**How films that contain oxygen compare in band gap, ionisation energy and electron affinity**

What follows are the calculated band gap, ionisation energy and electron affinity of 6 films that contain oxygen. The method was HSE06+D3(BJ), and the program was the unnamed code. A separate method, PBE, was used to relax the structures first.

| crystal | crystal structure | film | band gap (eV) | ionisation energy (eV) | electron affinity (eV) |
|---|---|---|---|---|---|
| HfO2(001) | P2_1/c | 7.9 Å | 5.859 | 8.2 | 2.350 |
| NaNbO3(10-11) | R-3 | 4.5 Å | 5.444 | 7.6 | 2.154 |
| ScInCdO4(11-20) | R3m | 5.2 Å | 2.624 | 6.2 | 3.578 |
| GaCuO2(10-10) | P6_3/mmc | 13.1 Å | 1.925 | 5.8 | 3.920 |
| InCuO2(11-20) | R-3m | 10.1 Å | 1.377 | 5.3 | 3.879 |
| Rb2SnO2(100) | P2_12_12_1 | 11.8 Å | 2.652 | 3.4 | 0.790 |

Crystals with a larger band gap tend to have a smaller electron affinity. HfO2(001) and Rb2SnO2(100) break the pattern. The band gap of HfO2(001), 5.859 eV, is larger than the 2.652 eV of Rb2SnO2(100). Even so, its electron affinity is larger: 2.350 eV against 0.790 eV. GaCuO2(10-10) has the largest electron affinity in the table. The smallest belongs to Rb2SnO2(100). The band gap barely separates ScInCdO4(11-20) (2.624 eV) from Rb2SnO2(100) (2.652 eV). The electron affinity does, at 3.578 eV and 0.790 eV.